# Densities of states near the Fermi level across crystals of space group P4/mmm, computed values

The values in the table are computed ones: the densities of states near the Fermi level of 12 crystals of space group P4/mmm, from WC runs in GPAW 26.7.0. Before these calculations, the structures had already been relaxed with PBE. The mean atomic mass in the table is not a result of the calculations but follows directly from the formula.

| crystal | mean atomic mass (u) | DOS within 0.2 eV of the Fermi level (states/eV per atom) |
|---|---|---|
| CaMgZr2P4 | 46 | 0.270 |
| CaMgHf2P4 | 68 | 0.243 |
| Hf3NbN4 | 86 | 0.342 |
| BePbS2 | 70 | 0.181 |
| La2AlFeO6 | 46 | 0.272 |
| YGa5Co | 71 | 0.293 |
| HgPb3Te2S2 | 143 | 0.329 |
| CaMgTi2P4 | 36 | 0.335 |
| HfGa5Co | 84 | 0.374 |
| Ti3NbN4 | 37 | 0.426 |
| WMoN2 | 77 | 0.766 |
| CdPbS2 | 96 | 0.133 |

WMoN2 has the highest density of states near the Fermi level in the table, at 0.766 states/eV per atom, and CdPbS2 has the lowest density of states near the Fermi level, at 0.133 states/eV per atom. We looked for a trend between the mean atomic mass and the density of states near the Fermi level here and found none worth stating.

Averaged over the 3 crystals that contain nitrogen, the density of states near the Fermi level is 0.511 states/eV per atom. For the remaining crystals the average is 0.270 states/eV per atom. Moving one element down its group gives the series CaMgTi2P4 0.335 states/eV per atom, CaMgZr2P4 0.270 states/eV per atom, CaMgHf2P4 0.243 states/eV per atom, and the density of states near the Fermi level decreases at every step.